Elastic constant C12, elastic constant C44 and volume per atom in elemental crystals

This table covers 10 elemental crystals. It shows elastic constant C12, elastic constant C44 and volume per atom. Each value is an AM05 result from VASP.

\begin{tabular}{lrrrr}
\hline
crystal & structure & C12 (GPa) & C44 (GPa) & volume per atom (Å³) \\
\hline
C & diamond & 142 & 578.5 & 5.606 \\
Pd & fcc & 181 & 76.7 & 14.476 \\
Ga & fcc & 61 & 11.2 & 17.558 \\
Si & diamond & 61 & 74.3 & 20.089 \\
Ge & diamond & 42 & 57.1 & 23.232 \\
In & bcc & 44 & 6.7 & 25.813 \\
Sn & I4/mmm & 50 & 15.3 & 26.109 \\
Sn & Pm-3m & 17 & 1.7 & 27.951 \\
Sb & Pm-3m & 17 & 9.1 & 28.720 \\
Bi & Pm-3m & 10 & 4.6 & 33.637 \\
\hline
\end{tabular}

Compare the two ends. Bi shows the largest volume per atom, 33.637 Å³. C shows the smallest volume per atom, 5.606 Å³. As a rule, a higher elastic constant C12 goes with a smaller volume per atom. Some crystals may not follow it. Take Sn (I4/mmm) and Ge. Sn (I4/mmm) has the higher elastic constant C12, 50 GPa against 42 GPa. But its volume per atom is larger, 26.109 Å³ against 23.232 Å³.